## Table of electron affinity, net spin moment per atom and ionisation energy for films that contain oxygen

This table lists the electron affinity, net spin moment per atom and ionisation energy of 7 films that contain oxygen, which I calculated with r2SCAN in VASP 6.6.1. Before these calculations, the crystal structures were relaxed with PBE.

```
crystal         crystal structure                     film  electron affinity (eV)  net moment per atom (μB)  ionisation energy (eV)
TiVO4(010)                   Cmmm                    6.6 Å                   5.363                     0.167                   5.748
NbVO4(100)                  I-4m2                    3.9 Å                   4.666                     0.333                   5.193
Sr2MnO4(001)               I4/mmm                   18.8 Å                   3.748                     0.429                   3.829
CaMnO3(100)                  Pnma                    5.4 Å                   4.552                     0.600                   5.786
BaFe2P2O8(100)                P-1                    8.1 Å                   3.673                     0.615                   4.361
V2Mn2O7(110)                 C2/m                   10.2 Å                   4.890                     0.909                   6.001
Sr3Mn2O5(001)                   –  13 Å, Mn at the surface                   4.224                     1.000                   5.284
```

On the whole, a higher ionisation energy goes with a larger electron affinity in this table. Against this tendency, the electron affinity of CaMnO3(100) (4.552 eV) is smaller than that of TiVO4(010) (5.363 eV), although CaMnO3(100) has a higher ionisation energy (5.786 eV against 5.748 eV).